### Results for elemental crystals: elastic constant C12 and density

VASP 6.6.1 was used to calculate elastic constant C12 and density at the LDA level for 11 elemental crystals, and the table reports the values obtained.

```
crystal  structure  C12 (GPa)  density (g/cm³)
Ir             fcc      275.3            22.84
Pt             fcc      270.6            21.81
Fe             fcc      263.2             9.64
Co             hcp      210.1             9.79
Ti          P6/mmm       99.2             5.03
Hf          P6/mmm       90.6            14.37
Al             hcp       62.9             2.80
Sc             fcc       48.5             3.34
Sn         diamond       34.6             5.80
Sn           Pm-3m       22.3             7.24
Li             fcc       13.6             0.60
```

Crystals with a higher elastic constant C12 mostly have a higher density as well. Al and Sn (Pm-3m) deviate from this tendency. Al has the higher elastic constant C12 of the two (62.9 GPa against 22.3 GPa), yet its density is lower than that of Sn (Pm-3m) (2.80 g/cm³ against 7.24 g/cm³). Fe and Hf also run counter to the tendency. Of the two, Fe has the higher elastic constant C12 (263.2 GPa versus 90.6 GPa), while its density is lower (9.64 g/cm³ versus 14.37 g/cm³).